Here, 15 crystals of two elements are listed with their volume per atom and formation energy. Each value was computed with SevenNet-0 in SevenNet.

| crystal | volume per atom (Å³) | formation energy (eV/atom) |
|---|---|---|
| TiO (C2/m) | 10.799 | −2.478 |
| Bi2O3 (P-3m1) | 15.687 | −1.203 |
| LuPd3 (Cu3Au type) | 17.077 | −0.939 |
| CaGe2 (P6_3mc) | 24.083 | −0.495 |
| WP2 (C2/m) | 14.881 | −0.462 |
| NiSi (CsCl type) | 11.579 | −0.332 |
| TiIn (Pmma) | 19.487 | −0.146 |
| NbMo3 (P-1) | 16.482 | −0.134 |
| Al3Cu2 (R-3m) | 14.230 | −0.125 |
| Al2Mo5 (R-3m) | 15.638 | −0.124 |
| Mg2Pb (antifluorite) | 27.670 | −0.051 |
| Co3Pd (Cu3Au type) | 12.104 | 0.058 |
| TiCd2 (P6_3/mmc) | 20.044 | 0.148 |
| AgW3 (Cmmm) | 16.098 | 0.363 |
| GeC (P3m1) | 12.185 | 0.407 |

The volume per atom ranges from 10.799 Å³ for TiO to 27.670 Å³ for Mg2Pb. There is no obvious pattern linking the volume per atom to the formation energy in these data.